Below are 9 crystals of space group C2. For each, the table gives Young's modulus, transverse speed of sound, formation energy and Poisson's ratio, calculated with MACE-MPA-0 in MACE.

| crystal | Young's modulus (GPa) | transverse speed of sound (km/s) | formation energy (eV/atom) | Poisson's ratio |
|---|---|---|---|---|
| Zr6NbGeO16 | 95.25 | 2.39 | -3.22 | 0.42 |
| ZrSi2GeO8 | 36.85 | 2.45 | -2.71 | 0.10 |
| ZrHf5O2 | 165.92 | 2.26 | -1.44 | 0.34 |
| Zr2Hf3SnO2 | 146.66 | 2.34 | -1.41 | 0.33 |
| Al2Ag2SeS3 | 46.30 | 2.04 | -0.73 | 0.36 |
| Al2Ag2Se3S | 44.60 | 1.90 | -0.66 | 0.36 |
| Mg2Ge2As3P | 55.76 | 2.34 | -0.28 | 0.34 |
| Al2In4Sb3As3 | 55.68 | 2.06 | -0.21 | 0.31 |
| In3AgAu | 20.05 | 0.88 | -0.08 | 0.43 |

There is a tendency here. Crystals with a higher transverse speed of sound mostly show a lower formation energy. Not every crystal fits. Mg2Ge2As3P has a higher transverse speed of sound than Al2Ag2SeS3 (2.34 km/s against 2.04 km/s), but a higher formation energy (-0.28 eV/atom against -0.73 eV/atom). Look also at Al2In4Sb3As3 and Al2Ag2Se3S. With 2.06 km/s, Al2In4Sb3As3 has the higher transverse speed of sound of the two, while Al2Ag2Se3S has 1.90 km/s. In formation energy, though, Al2In4Sb3As3 comes out higher, with -0.21 eV/atom against -0.66 eV/atom for Al2Ag2Se3S. The highest transverse speed of sound belongs to ZrSi2GeO8 (2.45 km/s). The lowest transverse speed of sound belongs to In3AgAu (0.88 km/s).